## Calculated values of formation energy, elastic constant C44, longitudinal speed of sound and linear thermal expansion coefficient at 300 K across crystals of two elements

The table lists the formation energy, elastic constant C44, longitudinal speed of sound and linear thermal expansion coefficient at 300 K of 10 crystals of two elements. We calculate all values with PBEsol in Quantum ESPRESSO 7.5.

```
crystal              formation energy (eV/atom)  C44 (GPa)  longitudinal speed of sound (km/s)  linear thermal expansion at 300 K (×10⁻⁶/K)
InAu3 (Cu3Au type)                      −0.1173       23.7                                 3.2                                        22.37
ZrMo2 (cubic Laves)                     −0.1309       66.4                                 5.7                                         4.95
GaPd (P2_13)                            −0.7068       56.0                                 4.8                                        12.85
LiF (rock salt)                         −2.9677       62.0                                 7.3                                        32.56
MgB2 (P6/mmm)                           −0.1332       76.2                                10.9                                         8.21
Ta3Sb (Pm-3n)                           −0.1405       70.6                                 4.6                                         6.99
SrIr2 (cubic Laves)                     −0.2184       65.7                                 4.2                                        12.91
LiCl (rock salt)                        −1.8882       25.5                                 5.5                                        41.69
BaB6 (Pm-3m)                            −0.4294      108.2                                 8.7                                         4.54
NbW (CsCl type)                         −0.0507       73.7                                 5.1                                         5.34
```

A higher elastic constant C44 mostly goes with a smaller linear thermal expansion coefficient at 300 K in this set. The trend does not hold for MgB2 and ZrMo2. Although the elastic constant C44 of MgB2 is higher (76.2 GPa against 66.4 GPa), its linear thermal expansion coefficient at 300 K is larger (8.21 ×10⁻⁶/K against 4.95 ×10⁻⁶/K). The highest elastic constant C44 belongs to BaB6 (108.2 GPa) and the lowest elastic constant C44 to InAu3 (23.7 GPa).